# Table of mean nearest-neighbour distance and surface energy: films that contain niobium

Calculated values of mean nearest-neighbour distance and surface energy are given below for 10 films that contain niobium. All calculations used PET-OMat-S and were run in UPET 0.3.1.

```json
[
  {"crystal": "NbS(10-10)", "crystal structure": "NiAs type", "film": "14.1 Å", "mean nearest-neighbour distance (Å)": 2.49, "surface energy (J/m²)": 0.792},
  {"crystal": "HfNb3N4(100)", "crystal structure": "Imm2", "film": "6.0 Å", "mean nearest-neighbour distance (Å)": 2.10, "surface energy (J/m²)": 2.161},
  {"crystal": "ZrTiNbN3(110)", "crystal structure": "I4mm", "film": "8.8 Å", "mean nearest-neighbour distance (Å)": 2.13, "surface energy (J/m²)": 0.988},
  {"crystal": "Ta2NbC3(110)", "crystal structure": "I4/mmm", "film": "4.5 Å", "mean nearest-neighbour distance (Å)": 2.17, "surface energy (J/m²)": 1.412},
  {"crystal": "TaNb2CN2(001)", "crystal structure": "Immm", "film": "9.4 Å", "mean nearest-neighbour distance (Å)": 2.14, "surface energy (J/m²)": 1.414},
  {"crystal": "Nb6C5N(10-10)", "crystal structure": "P-31m", "film": "13.8 Å", "mean nearest-neighbour distance (Å)": 2.18, "surface energy (J/m²)": 3.041},
  {"crystal": "Ta3Nb2C5(010)", "crystal structure": "Immm", "film": "6.7 Å", "mean nearest-neighbour distance (Å)": 2.18, "surface energy (J/m²)": 1.203},
  {"crystal": "NbCoSn(110)", "crystal structure": "half-Heusler", "film": "4.2 Å", "mean nearest-neighbour distance (Å)": 2.42, "surface energy (J/m²)": 1.752},
  {"crystal": "NbMnAs2(10-10)", "crystal structure": "P-3m1", "film": "9.3 Å", "mean nearest-neighbour distance (Å)": 2.51, "surface energy (J/m²)": 0.955},
  {"crystal": "NbAlO4(001)", "crystal structure": "C2/m", "film": "18.5 Å", "mean nearest-neighbour distance (Å)": 1.88, "surface energy (J/m²)": 0.680}
]
```

The largest mean nearest-neighbour distance belongs to NbMnAs2(10-10) (2.51 Å) and the smallest to NbAlO4(001) (1.88 Å). The surface energy and the mean nearest-neighbour distance do not appear to be related in any consistent way here.